Density and mean nearest-neighbour distance calculated for crystals of space group Cm that contain oxygen

The following table summarizes the density and mean nearest-neighbour distance of 16 crystals of space group Cm that contain oxygen, as calculated with UPET at the PET-OMat-S level. The mean atomic mass in the table is not a result of the calculations but follows directly from the chemical formula.

```
crystal     density (g/cm³)  mean nearest-neighbour distance (Å)  mean atomic mass (u)
Na4SiGeO6              2.88                               1.8960                    24
ScAl2GaO6              4.00                               1.8308                    26
MgCoO2                 3.91                               1.9950                    29
AlGaO3                 4.66                               1.8420                    29
TaVP2O10               4.14                               1.5797                    32
MgTaVO6                5.35                               1.8394                    39
TaVMoO8                5.00                               1.8044                    41
MgZn3Cd2O6             5.43                               2.0340                    45
GaInO3                 6.07                               1.9657                    47
Ta2NbVO10              5.79                               1.8881                    48
MnCdO2                 5.31                               2.1221                    50
HfIn2SiO7              5.91                               1.8452                    50
Ta2MnFeO8              6.29                               1.9139                    50
W3MoO12                6.06                               1.8521                    52
Ta2VMoO8               6.35                               1.9317                    53
HfTiW2N4O4             7.28                               1.9363                    60
```

The density ranges from 2.88 g/cm³ for Na4SiGeO6 to 7.28 g/cm³ for HfTiW2N4O4. On the whole, crystals with a higher density are found to have a higher mean atomic mass. A deviation is observed for GaInO3 compared with MnCdO2. Its density is higher (6.07 g/cm³ against 5.31 g/cm³), but its mean atomic mass (47 u) is lower than that of MnCdO2 (50 u). Despite its heavier atoms, MnCdO2 is less dense than GaInO3 because its atoms take up more room, with a volume per atom of 15.57 Å³ against 12.72 Å³. As the density is the mean atomic mass divided by the volume per atom, this fully accounts for the result. A further exception is found for Ta2MnFeO8 and W3MoO12. Although the density of Ta2MnFeO8 is higher (6.29 g/cm³ against 6.06 g/cm³), its mean atomic mass is lower (50 u against 52 u). The smaller density of W3MoO12 relative to Ta2MnFeO8 is caused by the volume per atom alone: 14.37 Å³ for W3MoO12 against 13.21 Å³ for Ta2MnFeO8. This more than offsets the heavier atoms of W3MoO12, given that the density is obtained by dividing the mean atomic mass by the volume per atom.